Here are calculated density and minimum optical phonon frequency for 11 crystals that contain germanium. The calculations were done with AM05 in SIESTA 5.4.2.

```
crystal     structure  density (g/cm³)  min. optical phonon at Γ (cm⁻¹)
Ge3SeS2         P-3m1            4.886                           -89.76
Ge2SeS           R-3m            5.089                           -80.81
GeSn2S3         P-3m1            4.974                            22.70
Si6GeSn           R3m            3.358                            81.27
SrGeN2         P4/nmm            5.520                           111.16
ZnGeN2            R3m            5.910                           115.64
Li2GeN2        I4/mmm            2.517                           164.49
HfPtGe   half-Heusler           12.986                           170.53
Ni3Ge      Cu3Au type            9.412                           175.50
GeO2             Pbcn            6.123                           178.43
WGe           WC type           13.637                           214.44
```

Sorting by minimum optical phonon frequency puts the crystals roughly, but not exactly, in order of rising density. One exception is Li2GeN2: its minimum optical phonon frequency is higher than that of Ge2SeS (164.49 cm⁻¹ against -80.81 cm⁻¹), yet its density is lower (2.517 g/cm³ against 5.089 g/cm³). The highest density in the table belongs to WGe (13.637 g/cm³), the lowest to Li2GeN2 (2.517 g/cm³). The table gives imaginary phonon frequencies with a minus sign. I take any such value to mean that the structure is not stable in this form.